This table covers 6 single layers. Their maximum atomic spin moment and band gap come from LDA calculations run in Quantum ESPRESSO 7.5. Before these calculations, all structures had been relaxed with rev-vdW-DF2.

\begin{tabular}{lrr}
\hline
crystal & max. spin moment of an atom (μB) & band gap (eV) \\
\hline
CrBr3 & 2.773 & 1.31 \\
MnCl2 & 4.325 & 1.31 \\
CrCl3 & 2.635 & 1.52 \\
Ag2ReCl6 & 0.062 & 0.00 \\
CrTe2 & 2.553 & 0.00 \\
Fe2AsCl & 2.331 & 0.00 \\
\hline
\end{tabular}

At 4.325 μB, the maximum atomic spin moment of MnCl2 is the largest in the set, and at 0.062 μB, that of Ag2ReCl6 is the smallest. Crystals with a larger band gap mostly have a larger maximum atomic spin moment as well. Compare CrCl3 with MnCl2: the band gap is 1.52 eV against 1.31 eV, while the maximum atomic spin moment is 2.635 μB against 4.325 μB, so CrCl3 has the smaller maximum atomic spin moment despite the larger band gap.